Listed here are 16 crystals of space group Fm-3m that contain oxygen with their shear modulus, bulk modulus and lattice parameter a. All values were calculated with PBEsol in GPAW.

```
crystal    shear modulus (GPa)  bulk modulus (GPa)  a (Å)
CsKBi2O6                    71               102.6  8.526
Ba2CaMoO6                   66               122.3  8.352
Sr2CaMoO6                   35               125.8  8.217
Ba2YBiO6                    74               127.2  8.567
Ba2BiAsO6                   69               139.2  8.328
Ba2ZnWO6                    63               142.6  8.097
Ba2TiPbO6                   87               149.0  8.243
K2NbBiO6                    99               149.2  8.137
BaSn2PbO6                   93               158.5  8.190
Cs2NbSbO6                  115               161.1  8.194
K2NbSbO6                   120               176.4  7.938
K2TaSbO6                   124               182.6  7.946
NbAlPb2O6                   96               185.4  7.823
Ca2NbAlO6                  109               185.4  7.660
SrMgTi2O6                  106               190.2  7.711
K2TaNbO6                   124               195.7  7.972
```

The 3 crystals that contain antimony have a mean shear modulus of 120 GPa, while the others average 84 GPa. In general, a higher shear modulus goes with a higher bulk modulus in this table, though not in every case. For Cs2NbSbO6 and NbAlPb2O6, the tendency is reversed. Although Cs2NbSbO6 has the higher shear modulus (115 GPa against 96 GPa), its bulk modulus of 161.1 GPa is lower than that of NbAlPb2O6, 185.4 GPa. An exception of the same kind is CsKBi2O6 compared with Ba2ZnWO6. Here CsKBi2O6 has the higher shear modulus (71 GPa against 63 GPa for Ba2ZnWO6), and its bulk modulus is nevertheless lower (102.6 GPa against 142.6 GPa).